Ionisation energy, electron affinity and minimum direct gap of films that contain silicon

In this section we look at 10 films that contain silicon, whose ionisation energy, electron affinity and minimum direct gap were calculated with LDA in SIESTA and are given in the table below. The crystal structures used here had been relaxed beforehand with PBE.

| crystal | crystal structure | film | ionisation energy (eV) | electron affinity (eV) | minimum direct gap (eV) |
|---|---|---|---|---|---|
| Si5Sn(11-20) | P3m1 | 8.0 Å, H-capped | 4.76 | 3.63 | 1.129 |
| SiGeSn2(11-20) | P3m1 | 4.3 Å, H-capped | 5.40 | 3.19 | 2.539 |
| HfSiO4(110) | I4_1/amd | 4.7 Å | 8.11 | 4.36 | 3.751 |
| HfSiC2(11-20) | P6_3mc | 8.3 Å | 3.92 | 2.88 | 1.090 |
| Al4SiO8(001) | C2/m | 7.4 Å | 6.89 | 4.66 | 2.231 |
| Si3N4(0001) | P6_3/m | 4.4 Å | 6.04 | 4.88 | 1.250 |
| Sc2Si2O7(110) | C2/m | 15.4 Å | 7.37 | 3.56 | 3.893 |
| SnSiO4(100) | P-42_1m | 9.1 Å | 7.55 | 5.93 | 1.618 |
| SiGe5(11-20) | P3m1 | 6.1 Å, H-capped | 4.75 | 3.51 | 1.604 |
| Si3Sn(11-20) | P3m1 | 4.1 Å, H-capped | 5.58 | 2.97 | 2.940 |

On the whole, crystals with a higher ionisation energy also tend to have a larger minimum direct gap, although the trend is not without exceptions. Looking closely, SnSiO4(100) and Si3Sn(11-20) do not fit the pattern. The ionisation energy is 7.55 eV for SnSiO4(100) and 5.58 eV for Si3Sn(11-20), while the minimum direct gap is 1.618 eV for SnSiO4(100) and 2.940 eV for Si3Sn(11-20), so the minimum direct gap of SnSiO4(100) is smaller. A further exception appears when we compare Si3N4(0001) with SiGeSn2(11-20). Although Si3N4(0001) has a higher ionisation energy than SiGeSn2(11-20), 6.04 eV as opposed to 5.40 eV, its minimum direct gap is smaller, at 1.250 eV compared with 2.539 eV. If we separate out the 4 crystals that contain oxygen, their mean minimum direct gap comes to 2.873 eV, compared with 1.759 eV for the others. The minimum direct gap is largest for Sc2Si2O7(110), where it reaches 3.893 eV, and smallest for HfSiC2(11-20), where it comes to 1.090 eV.